## Crystals that contain silver: band gaps

Take 20 crystals that contain silver. Their band gaps, as listed below, were obtained from G0W0@r2SCAN calculations in VASP. The geometries were fixed in advance. They had been relaxed with r2SCAN. The mean atomic mass is given by the composition. The calculations do not produce it.

```
crystal	structure	band gap (eV)	mean atomic mass (u)
Mg2AlAgS4	I-42m	3.970	38.96
Ca2AlAgS4	I-42m	3.522	42.91
TaNbAg2O6	R3	3.407	58.56
Zn2AlAgS4	I-42m	3.270	49.23
Zn2AlAgSe2S2	Fmm2	2.794	60.96
ScGaAg2S4	I-42m	2.732	57.33
Zn2AlAgSe3S	Cm	2.610	66.82
Zn2AlAgSe4	I-42m	2.408	72.69
AlGaAg2S4	I-42m	2.378	55.09
AgHgSI	Pmma	2.323	116.86
Ag4SiGeS6	P1	2.004	60.38
Ag2S	Cmcm	1.901	82.60
Ag6AsPS8	Pm	1.811	63.10
GaInAg2S4	I-42m	1.473	66.07
Ag3PSe4	Pmn2_1	1.381	83.81
InAgS2	I-42d	1.377	71.70
GaAg2BiS4	I-42m	1.353	77.84
Ag6AsPSe8	Pm	1.046	86.56
Ag3AsSe4	Pmn2_1	0.802	89.30
Ag2Te	Cmcm	0.645	114.45
```

Mg2AlAgS4 has the largest band gap here, 3.970 eV. Ag2Te has the smallest, 0.645 eV. Put the mean atomic mass next to the band gap. Where the mean atomic mass is higher, the band gap is mostly smaller. Not every pair follows this. For AgHgSI, the mean atomic mass is 116.86 u, above the 71.70 u of InAgS2. But the band gap of AgHgSI is 2.323 eV, which is larger than the 1.377 eV of InAgS2. 7 of the crystals contain aluminium. Their average band gap comes to 2.993 eV. The other crystals average 1.712 eV.